### How point defects in crystals that contain scandium compare in distance to the site's neighbours, change in volume per atom and maximum gap near the Fermi level

What follows are the calculated distance to the site's neighbours, change in volume per atom and maximum gap near the Fermi level of 6 point defects in crystals that contain scandium. The method was r2SCAN, and the program was the unnamed code.

```
crystal    crystal structure                                                             defect  mean distance to neighbours (Å)  change in volume (%)  max. gap near the Fermi level (eV)
YScInN3                 Imm2                                         Sn-doped, cell of 54 atoms                            2.295                −0.149                                 1.6
ScInN2                  R-3m                 7.69% Ti, +1.6% biaxial strain in the (0001) plane                            2.235                −0.387                                 1.7
ScAlN2                 P-3m1                                         Hf-doped, cell of 48 atoms                            2.178                 0.167                                 0.6
ScAl2GaN4                 Pm  Hf-doped, +3% biaxial strain in the (010) plane, cell of 32 atoms                            2.083                 0.108                                 2.9
ScTaO4                  P2/c                                                             25% Ir                            1.973                −0.575                                 2.0
ScNbO4                  P2/c                                          V-doped, cell of 48 atoms                            1.924                −1.053                                 3.0
```

The change in volume per atom is largest for Hf-doped ScAlN2 (0.167 %) and smallest for V-doped ScNbO4 (−1.053 %). Crystals with a larger maximum gap near the Fermi level tend to have a smaller change in volume per atom. The tendency does not hold for Hf-doped ScAl2GaN4 and ScInN2 with 7.69% Ti. Of the two, Hf-doped ScAl2GaN4 has the larger maximum gap near the Fermi level, at 2.9 eV compared with 1.7 eV. But its change in volume per atom of 0.108 % is larger than the −0.387 % of ScInN2 with 7.69% Ti.